Here are volume per atom, density of states near the Fermi level, band gap and density for 11 crystals of four elements. Every value was calculated with r2SCAN, using VASP. Whether every crystal here can be made is not something these calculations show. Some are known only on paper.

| crystal | volume per atom (Å³) | DOS within 0.2 eV of the Fermi level (states/eV per atom) | band gap (eV) | density (g/cm³) |
|---|---|---|---|---|
| Pt2Ir2Si3Ge (Pm) | 15.0 | 0.1 | 0.0 | 12.881 |
| TaNb2VC2 (Cm) | 13.3 | 0.3 | 0.0 | 9.202 |
| NbAlCoRu (P4mm) | 13.8 | 0.7 | 0.0 | 8.422 |
| GaTlAg2O4 (P-3m1) | 14.0 | 0.2 | 0.0 | 8.221 |
| WMoAsP3 (Cm) | 15.3 | 0.2 | 0.0 | 8.083 |
| Cd2Cu2AsP (P-6m2) | 17.8 | 0.3 | 0.0 | 7.110 |
| Ca3Hf3Cd2C2 (P-4m2) | 21.2 | 0.8 | 0.0 | 7.087 |
| Zn2CdSnO4 (P3m1) | 14.5 | 0.1 | 0.0 | 6.106 |
| GaIn4Sb4N (Cm) | 28.9 | 0.1 | 0.0 | 5.920 |
| ZrTi2NbSi4 (Pmmm) | 15.7 | 0.5 | 0.0 | 5.176 |
| SrCaSn2Se6 (Fm-3m) | 29.1 | 0.5 | 0.0 | 4.790 |

In general, a larger volume per atom goes with a lower density in this table. An exception shows up with Pt2Ir2Si3Ge, whose volume per atom of 15.0 Å³ is larger than that of NbAlCoRu (13.8 Å³). Its density, 12.881 g/cm³, is nonetheless higher than the 8.422 g/cm³ of NbAlCoRu. The reason Pt2Ir2Si3Ge is denser than NbAlCoRu despite its larger volume per atom is the mean atomic mass, 116 u for Pt2Ir2Si3Ge against 70 u for NbAlCoRu. Since density is that mass divided by the volume per atom, this difference outweighs the larger volume. Pt2Ir2Si3Ge has the highest density here (12.881 g/cm³), and SrCaSn2Se6 the lowest (4.790 g/cm³).